Table of maximum atomic spin moment and degree of spin polarisation near the Fermi level for crystals of two elements

Listed here are 11 crystals of two elements together with their maximum atomic spin moment and degree of spin polarisation near the Fermi level, which were obtained from PBEsol calculations in CP2K 2026.2. As for the mean atomic mass, it is fixed by the formula and does not depend on the calculations.

\begin{tabular}{lrrrr}
\hline
crystal & structure & mean atomic mass (u) & max. spin moment of an atom (μB) & degree of spin polarisation (\%) \\
\hline
HfFe2 & cubic Laves & 97 & 1.9 & 0.7 \\
CoRu3 & Pmm2 & 91 & 0.6 & 1.2 \\
Fe3Sn & Fm-3m & 72 & 2.6 & 43.1 \\
ZrNi5 & F-43m & 64 & 0.2 & 21.9 \\
GaFe3 & Cu3Au type & 59 & 2.4 & 32.9 \\
Mn3Ga & I4/mmm & 59 & 3.2 & 51.8 \\
FeCo & P2\_1/m & 57 & 2.7 & 64.0 \\
FeNi & R-3m & 57 & 2.6 & 58.2 \\
MnSi & P2\_13 & 42 & 1.0 & 46.2 \\
TiN & WC type & 31 & 0.5 & 26.1 \\
VF2 & fluorite & 30 & 3.2 & 100.0 \\
\hline
\end{tabular}

Moving to entries with a higher degree of spin polarisation near the Fermi level, one usually finds that the maximum atomic spin moment is larger as well. Compared with HfFe2, TiN has a higher degree of spin polarisation near the Fermi level (26.1 % vs. 0.7 %) and still a smaller maximum atomic spin moment (0.5 μB vs. 1.9 μB), contrary to the trend. The 5 crystals that contain iron have a mean maximum atomic spin moment of 2.4 μB, compared with 1.4 μB for the rest.